# On the maximum zone-centre phonon frequency without LO shift, elastic constant C11 and elastic constant C12 of crystals of space group R3m

The table below lists the maximum zone-centre phonon frequency without LO shift, elastic constant C11 and elastic constant C12 of 13 crystals of space group R3m, all calculated at the PET-OMAD-S+D3(BJ) level with UPET 0.3.1. The calculations leave open whether every crystal considered here can be produced, and certain of them are known only as hypothetical structures.

| crystal | max. phonon at Γ, no LO shift (cm⁻¹) | C11 (GPa) | C12 (GPa) |
|---|---|---|---|
| Sb2TeSeS | 235.6 | 69 | 19.21 |
| BiSbTeSe2 | 182.8 | 82 | 27.35 |
| ScAsTe2Se | 265.9 | 96 | 29.55 |
| Sb2Te2S | 211.5 | 76 | 31.58 |
| InAs3Se3S3 | 300.9 | 105 | 41.04 |
| Cd5Te2Se2S | 284.7 | 75 | 42.11 |
| Mg2Cd2TeS3 | 364.5 | 77 | 44.92 |
| Zn5TeS4 | 350.2 | 119 | 52.07 |
| Al4InP5 | 474.6 | 143 | 57.59 |
| Zn2NCl | 608.1 | 141 | 82.39 |
| ScAl2GaN4 | 776.6 | 505 | 128.44 |
| Y2Al2In3N7 | 652.0 | 334 | 141.36 |
| Y2Al2Ga3N7 | 707.6 | 405 | 146.43 |

In most cases, the crystal with the higher maximum zone-centre phonon frequency without LO shift of a given pair is also the one with the higher elastic constant C12. Compare Sb2TeSeS with BiSbTeSe2: the maximum zone-centre phonon frequency without LO shift is higher for Sb2TeSeS (235.6 cm⁻¹, against 182.8 cm⁻¹), whereas the elastic constant C12 is lower (19.21 GPa, against 27.35 GPa). The maximum zone-centre phonon frequency without LO shift is highest for ScAl2GaN4, with 776.6 cm⁻¹, and lowest for BiSbTeSe2, with 182.8 cm⁻¹. The 4 crystals that contain nitrogen have a mean maximum zone-centre phonon frequency without LO shift of 686.1 cm⁻¹, the remainder one of 296.7 cm⁻¹.